**Results for crystals of space group R-3m: formation energy and mean nearest-neighbour distance**

This entry records the formation energy and mean nearest-neighbour distance of 9 crystals of space group R-3m. The values came from PBE calculations run in VASP 6.6.1. Mean atomic masses were taken from the formulas, not from the calculations.

```
crystal,formation energy (eV/atom),mean atomic mass (u),mean nearest-neighbour distance (Å)
SrSm,0.08,119.0,4.025
K2NaAu3Sb2,-0.39,117.0,3.046
Mg2SbBr,-0.66,62.6,2.931
CsTe2O6,-1.20,53.8,2.111
TaVO4,-2.40,49.3,2.079
Sr5Al9,-0.26,48.6,2.979
Ti3Nb2N5,-1.45,39.9,2.149
MgZrN2,-1.39,35.9,2.247
Ti8C5,-0.79,34.1,2.115
```

A higher formation energy tended to go with a larger mean nearest-neighbour distance in this table. Against this tendency, the mean nearest-neighbour distance of CsTe2O6 (2.111 Å) was smaller than that of Ti3Nb2N5 (2.149 Å), even though CsTe2O6 had the higher formation energy (−1.20 eV/atom against −1.45 eV/atom). SrSm came out with the largest mean nearest-neighbour distance (4.025 Å), while TaVO4 had the smallest mean nearest-neighbour distance (2.079 Å).